Computed band gap, electron affinity and ionisation energy for films with (001) faces

Below are 9 films with (001) faces, each with its band gap, electron affinity and ionisation energy as calculated with WC in SIESTA 5.4.2. All calculations use structures relaxed beforehand with PBEsol.

| crystal | crystal structure | film | band gap (eV) | electron affinity (eV) | ionisation energy (eV) |
|---|---|---|---|---|---|
| SrWO4(001) | I4_1/a | 5.9 Å | 4.484 | 2.3 | 6.739 |
| CaTe(001) | rock salt | 15.7 Å | 1.763 | 2.7 | 4.507 |
| HfGeO4(001) | P2/c | 7.4 Å | 2.550 | 3.0 | 5.530 |
| PbS(001) | rock salt | 8.9 Å | 0.900 | 3.5 | 4.361 |
| ZrTiO4(001) | P2/c | 7.6 Å | 2.413 | 3.5 | 5.878 |
| SiGeN2O(001) | P2_1 | 14.4 Å | 2.802 | 3.6 | 6.428 |
| HfTiO4(001) | P2/c | 10.1 Å | 2.188 | 3.7 | 5.881 |
| TiO2(001) | I4_1/amd | 12.0 Å | 1.341 | 4.7 | 5.997 |
| ZnSiO3(001) | C2/m | 22.1 Å | 2.771 | 4.9 | 7.714 |

Of all entries, ZnSiO3(001) reaches the highest ionisation energy (7.714 eV), while PbS(001) shows the lowest (4.361 eV). In general, the ionisation energy rises with the band gap, although not in every case. The tendency does not hold between HfGeO4(001) and TiO2(001): the band gap is 2.550 eV for HfGeO4(001) and 1.341 eV for TiO2(001), but the ionisation energy is 5.530 eV for HfGeO4(001) and 5.997 eV for TiO2(001), so HfGeO4(001) has the lower ionisation energy.